Crystals that contain phosphorus: minimum direct gaps

For 11 crystals that contain phosphorus, the table gives the minimum direct gaps as calculated with HSE06@PBE in GPAW. Before these calculations, the structures had been relaxed with another method, PBEsol. The mean atomic mass follows from the chemical formula alone and did not need any calculation.

```
crystal    structure  minimum direct gap (eV)  mean atomic mass (u)
Ga4SbAsP2        I-4                    1.439                 67.19
GaPO4            I-4                    6.993                 27.45
Mg3P2          P-3m1                    2.607                 26.97
Al2GaSb2P       P3m1                    0.717                 66.36
MgBe2P2        P-3m1                    3.560                 20.86
CaZn2P2        P-3m1                    1.921                 46.56
Al4GaP5         Imm2                    2.340                 33.25
K3P            Fm-3m                    1.751                 37.07
BeGeP2         I-42d                    1.889                 35.90
Al4B2As5P         Cm                    1.014                 44.59
Al2GaSbP2         Cm                    1.400                 51.23
```

- A larger minimum direct gap mostly goes with a lower mean atomic mass in this table.
- Ga4SbAsP2 goes against this tendency. Its minimum direct gap is larger than that of Al4B2As5P (1.439 eV against 1.014 eV), yet its mean atomic mass, 67.19 u, is higher than the 44.59 u of Al4B2As5P.
- For the 3 crystals that contain antimony, the minimum direct gap averages 1.185 eV. The other crystals average 2.759 eV.